### Results for potassium-doped crystals: substitution energy, distance to the site's neighbours, gap between filled and empty levels and change in volume per atom

The values in the table come from r2SCAN calculations in VASP 6.6.1 and give the substitution energy, distance to the site's neighbours, gap between filled and empty levels and change in volume per atom of 8 potassium-doped crystals.

| crystal | crystal structure | defect | substitution energy (eV) | mean distance to neighbours (Å) | gap between filled and empty levels (eV) | change in volume (%) |
|---|---|---|---|---|---|---|
| Ca5P8 | C2/m | K-doped, cell of 26 atoms | 2.886 | 3.19 | 0.00 | 2.0 |
| NaAlI4 | Pnma | K-doped, cell of 24 atoms | -0.559 | 3.54 | 4.10 | 3.4 |
| CsRbH2 | P4/mmm | K-doped, cell of 32 atoms | 0.133 | 3.13 | 2.78 | -1.9 |
| NaLuS2 | R-3m | K-doped, cell of 28 atoms | 0.188 | 2.99 | 2.69 | 2.7 |
| LiGa2AgTe4 | I-4 | K-doped, cell of 32 atoms | -0.691 | 3.16 | 1.49 | 3.7 |
| BaAgBi | P6_3/mmc | K-doped, cell of 24 atoms | 1.614 | 3.72 | 0.00 | 0.1 |
| Rb2TeBr6 | Fm-3m | K-doped, cell of 36 atoms | 0.233 | 3.82 | 2.14 | -0.4 |
| Sr3AlO4F | I4/mcm | K-doped, cell of 36 atoms | 4.109 | 2.96 | 0.00 | 1.6 |

On the whole, the gap between filled and empty levels falls as the substitution energy rises, with some exceptions. The tendency does not hold for K-doped CsRbH2 and K-doped LiGa2AgTe4. With 0.133 eV against -0.691 eV, K-doped CsRbH2 has the higher substitution energy, yet its gap between filled and empty levels is larger: 2.78 eV against 1.49 eV.

The defects are neutral, and their energies refer to atoms exchanged with the pure elements.